# Calculated minimum direct gap, electron affinity and ionisation energy, sheets that contain tellurium

The table covers 9 sheets that contain tellurium. Their minimum direct gap, electron affinity and ionisation energy were not measured but calculated, using PBEsol+D3(BJ) as implemented in GPAW. Relaxed structures were taken from prior PBE+D3(BJ) calculations.

\begin{tabular}{lrrrr}
\hline
crystal & form & minimum direct gap (eV) & electron affinity (eV) & ionisation energy (eV) \\
\hline
GaTe & 4 layers & 0.9 & 4.03 & 4.40 \\
Sb2Te2Se & 3 layers & 0.2 & 4.51 & 4.73 \\
Sb2Te3 & single layer & 1.0 & 4.00 & 4.79 \\
Bi2Te3 & 2 layers & 0.6 & 4.29 & 4.87 \\
Bi3SbTe6 & 2 layers & 0.5 & 4.48 & 4.93 \\
InTe & 2 layers & 1.0 & 4.13 & 5.03 \\
BiSb3Te6 & single layer & 0.9 & 4.31 & 5.07 \\
Ga3Te2Se & 2 layers & 1.3 & 3.83 & 5.07 \\
TeO2 & single layer & 2.5 & 3.14 & 5.62 \\
\hline
\end{tabular}

- The minimum direct gap was largest for TeO2 and smallest for Sb2Te2Se, with values of 2.5 eV and 0.2 eV.
- In most pairs of crystals, the one with the larger electron affinity had the smaller minimum direct gap.
- An example that did not follow was InTe against GaTe. The electron affinity was 4.13 eV for InTe and 4.03 eV for GaTe, yet the minimum direct gap of InTe (1.0 eV) was larger than that of GaTe (0.9 eV).